**Results for films that contain selenium: band gap, electron affinity and ionisation energy**

The table lists the band gap, electron affinity and ionisation energy of 9 films that contain selenium, calculated with PBE in CP2K. Relaxation of the structures was done separately, with r2SCAN, before the present calculations.

| crystal | crystal structure | film | band gap (eV) | electron affinity (eV) | ionisation energy (eV) |
|---|---|---|---|---|---|
| Rb2Se(110) | antifluorite | 11.5 Å | 1.5 | 1.74 | 3.29 |
| Ge2SnTe2Se(11-20) | P3m1 | 4.2 Å | 0.9 | 3.98 | 4.88 |
| Hg3Te2Se(100) | I-4m2 | 9.0 Å | 0.6 | 4.35 | 4.95 |
| ZnPbSeS(10-10) | P6_3mc | 3.4 Å | 1.5 | 3.76 | 5.23 |
| CdPbSeS(11-20) | P3m1 | 8.1 Å | 1.5 | 3.92 | 5.37 |
| HgSe(11-20) | wurtzite | 4.4 Å | 1.5 | 3.96 | 5.50 |
| InAgSe2(110) | I-42d | 10.7 Å | 1.0 | 4.61 | 5.64 |
| MgZnSe2(11-20) | P3m1 | 10.4 Å | 2.3 | 3.60 | 5.89 |
| MgSe(110) | zinc blende | 4.2 Å | 3.1 | 3.48 | 6.60 |

The electron affinity and the band gap broadly move in opposite directions across the table. The trend does not hold for MgZnSe2(11-20) against Rb2Se(110). Although MgZnSe2(11-20) has a larger electron affinity, 3.60 eV compared with 1.74 eV, its band gap of 2.3 eV is larger than the 1.5 eV of Rb2Se(110). The largest band gap in the table belongs to MgSe(110) (3.1 eV), the smallest to Hg3Te2Se(100) (0.6 eV).